In this example, 9 tin-doped crystals that contain germanium are compared. Their distance to the site's neighbours and gap between filled and empty levels were calculated with r2SCAN, using GPAW.

| crystal | crystal structure | defect | mean distance to neighbours (Å) | gap between filled and empty levels (eV) |
|---|---|---|---|---|
| SiGeO4 | P-42_1m | Sn-doped, cell of 24 atoms | 1.99 | 3.57 |
| Si6GeC5 | P31m | Sn-doped, cell of 36 atoms | 2.18 | 1.76 |
| Si4Ge | R3m | Sn-doped, cell of 30 atoms | 2.54 | 0.66 |
| Si7Ge | P-43m | Sn-doped, cell of 32 atoms | 2.54 | 0.56 |
| SiGe | R-3m | Sn-doped, cell of 32 atoms | 2.55 | 0.46 |
| AlGeP | P3m1 | Sn-doped, cell of 24 atoms | 2.56 | 0.72 |
| SiGe2 | I-4m2 | Sn-doped, cell of 30 atoms | 2.58 | 0.71 |
| SiGe9 | I-4 | Sn-doped, cell of 40 atoms | 2.59 | 0.48 |
| Mg2Ge | antifluorite | Sn-doped, cell of 24 atoms | 2.84 | 0.28 |

In general, the distance to the site's neighbours tends to be smaller where the gap between filled and empty levels is larger. This is a tendency, not a strict rule. The trend does not hold everywhere. Compared with Sn-doped Si7Ge, Sn-doped AlGeP has a larger gap between filled and empty levels (0.72 eV against 0.56 eV), but its distance to the site's neighbours is larger (2.56 Å against 2.54 Å). The smallest gap between filled and empty levels in this set, 0.28 eV, belongs to Sn-doped Mg2Ge, and the largest gap between filled and empty levels, 3.57 eV, belongs to Sn-doped SiGeO4.